## Distance to the site's neighbours and change in volume per atom across a set of germanium-doped crystals that contain phosphorus

The values in this table were calculated, not taken from elsewhere: distance to the site's neighbours and change in volume per atom for 20 germanium-doped crystals that contain phosphorus, from MACE-MPA-0 runs in MACE 0.3.16.

```
crystal     crystal structure                                                                defect  mean distance to neighbours (Å)  change in volume (%)
Al3P2N                   P3m1                                            Ge-doped, cell of 24 atoms                            2.520                   8.2
Ga6PN5                   P3m1                                            Ge-doped, cell of 36 atoms                            2.298                   4.9
NaPN2                   I-42d                                            Ge-doped, cell of 32 atoms                            1.834                   3.5
CuSi2P3                  P3m1                                            Ge-doped, cell of 24 atoms                            2.344                   1.4
Al4GaSb3P2                R3m                                            Ge-doped, cell of 30 atoms                            2.533                   1.2
InPS4                      C2  Ge-doped, +0.75% biaxial strain in the (100) plane, cell of 30 atoms                            2.220                   1.1
Al4AsP3                 P-4m2   Ge-doped, +1.5% biaxial strain in the (001) plane, cell of 32 atoms                            2.463                   0.9
Al3B2AsP4                 R3m                                            Ge-doped, cell of 40 atoms                            2.325                   0.7
AlIn4P5                   R3m                                            Ge-doped, cell of 30 atoms                            2.605                   0.6
GaIn3As2P2              P-4m2                                            Ge-doped, cell of 32 atoms                            2.557                   0.5
Ga3PN2                   P3m1                                            Ge-doped, cell of 36 atoms                            1.943                   0.5
Al3In3As5P               P3m1                                            Ge-doped, cell of 36 atoms                            2.568                   0.4
GaAlP2                    R3m                                            Ge-doped, cell of 28 atoms                            2.405                   0.2
In5As4P                   R3m                                            Ge-doped, cell of 30 atoms                            2.634                   0.1
Ga6SbAs3PN                 Cm                                            Ge-doped, cell of 48 atoms                            2.426                   0.1
GaIn2AsP2                P3m1                                            Ge-doped, cell of 24 atoms                            2.528                   0.0
Al2AsP                   P3m1                                            Ge-doped, cell of 48 atoms                            2.449                  -0.4
Mg2InPN4               Pmn2_1                                            Ge-doped, cell of 64 atoms                            1.946                  -1.1
Al5Sb2As2P                 Cm                                            Ge-doped, cell of 30 atoms                            2.488                  -1.1
Ga4In2As5P                 Pm                                            Ge-doped, cell of 24 atoms                            2.517                  -1.4
```

Ge-doped Al3P2N had the largest change in volume per atom in the table (8.2 %), and Ge-doped Ga4In2As5P had the smallest change in volume per atom (-1.4 %). In this table the distance to the site's neighbours and the change in volume per atom showed no clear relation.

Taking only the 6 crystals that contain nitrogen, I got a mean change in volume per atom of 2.7 %. The others gave a mean of 0.3 %. Similar distance to the site's neighbours did not mean similar change in volume per atom here: Ge-doped Al3P2N and Ge-doped Al4GaSb3P2 had 2.520 Å and 2.533 Å, but 8.2 % and 1.2 %.